Table of density and Debye temperature for crystals of three elements

The density and Debye temperature below were calculated for 11 crystals of three elements with GFN1-xTB, using tblite.

| crystal | structure | density (g/cm³) | elastic Debye temperature (K) |
|---|---|---|---|
| CdPb5Se6 | C2/m | 8.59 | 202.35 |
| In8As5P3 | P2 | 5.24 | 204.26 |
| In3AsP2 | I-4m2 | 4.93 | 229.48 |
| In7AsP6 | Cm | 4.71 | 247.31 |
| ZrWS4 | Pc | 5.77 | 285.96 |
| ScGa3O6 | R-3 | 5.70 | 334.49 |
| Be6Te5Se | Cm | 5.15 | 407.70 |
| Ru3PbO8 | C2/m | 7.48 | 408.09 |
| Co3PtSi4 | Pm | 7.53 | 419.73 |
| Al8AsP7 | P3m1 | 2.46 | 458.60 |
| HfTi5N6 | P2/m | 7.49 | 605.23 |

No clear trend connects density with Debye temperature in this table. Ru3PbO8 (7.48 g/cm³) and HfTi5N6 (7.49 g/cm³) hardly differ in density, but their Debye temperature is 408.09 K and 605.23 K. The Debye temperature averages 227.02 K among the 3 crystals that contain indium and 390.27 K among the rest.